# Degree of spin polarisation near the Fermi level, density of states near the Fermi level and maximum atomic spin moment of crystals of space group P4/mmm

The following table contains degree of spin polarisation near the Fermi level, density of states near the Fermi level and maximum atomic spin moment for 8 crystals of space group P4/mmm. The values were calculated with VASP at the r2SCAN+rVV10 level. The crystal structures were relaxed beforehand with PBE. Mean atomic masses are obtained from the formulas alone and were not calculated.

| crystal | degree of spin polarisation (%) | DOS within 0.2 eV of the Fermi level (states/eV per atom) | max. spin moment of an atom (μB) | mean atomic mass (u) |
|---|---|---|---|---|
| MnPd | 15.6 | 0.3 | 4.157 | 80.7 |
| MnNi | 33.4 | 0.5 | 3.835 | 56.8 |
| AlFeNi6 | 52.8 | 0.5 | 3.216 | 54.4 |
| NbFeSn2O6 | 47.9 | 0.1 | 4.088 | 48.2 |
| La2TiFeO6 | 66.3 | 0.2 | 3.690 | 47.8 |
| MnAl | 47.8 | 0.5 | 2.724 | 41.0 |
| NbCr3N4 | 2.8 | 0.2 | 2.867 | 38.1 |
| CaCoO2 | 80.1 | 0.6 | 2.061 | 32.8 |

The largest maximum atomic spin moment in the table is found for MnPd (4.157 μB), the smallest for CaCoO2 (2.061 μB). Crystals with a higher mean atomic mass tend to have a larger maximum atomic spin moment as well. Against this trend, the maximum atomic spin moment of MnNi (3.835 μB) is smaller than that of NbFeSn2O6 (4.088 μB), even though the mean atomic mass of MnNi (56.8 u) is higher than that of NbFeSn2O6 (48.2 u).